**Calculated defect formation energy and maximum shift of a host atom of point defects in crystals that contain tellurium**

Calculations with PET-MAD-S 1.6, carried out in UPET 0.3.1, provided the defect formation energy and maximum shift of a host atom of the 12 point defects in crystals that contain tellurium given in the table.

```
crystal	crystal structure	defect	defect formation energy (eV)	max. shift of a host atom (Å)
SnPbTe2	Cmmm	Pb-on-Sn antisite, −1% biaxial strain in the (110) plane, cell of 32 atoms	-0.4	0.0
Zn2TeSe	P-4m2	Te-on-Se antisite, cell of 32 atoms	0.5	0.1
Cd2TeS	P3m1	H interstitial, cell of 37 atoms	1.0	0.9
GeSnTeSe	R3m	Cu interstitial, cell of 29 atoms	1.0	0.7
GeSn2Te2Se	P3m1	Se interstitial, cell of 25 atoms	1.1	0.9
Cd3TeSeS	P3m1	Se interstitial, cell of 25 atoms	1.3	1.3
InTlTe2	I4/mcm	Te interstitial, cell of 33 atoms	1.5	1.0
Ti5Te4	I4/m	Ti vacancy (12-fold site), cell of 26 atoms	1.6	0.1
CdPb4Te4S	R3m	Te-on-Pb antisite (site 2 of 4), cell of 30 atoms	2.1	0.6
ZnCdTe2	R3m	Te vacancy (next to 3 Cd and 1 Zn), cell of 27 atoms	2.3	0.8
RbBiTe2	P6_3/mmc	Bi vacancy, cell of 31 atoms	3.3	0.1
Mg2TeSe	Pmn2_1	Mg vacancy (next to 1 Se and 3 Te), cell of 31 atoms	3.9	0.3
```

The defect formation energy ranges from -0.4 eV for the Pb-on-Sn antisite in SnPbTe2 to 3.9 eV for the Mg vacancy in Mg2TeSe. Within this set, the maximum shifts of a host atom and defect formation energies show no evident correlation. The 3 crystals that contain tin have a mean defect formation energy of 0.6 eV, whereas the mean for the remaining crystals is 1.9 eV. All defects were treated as neutral. Their energies are given for exchange of atoms with the pure elements.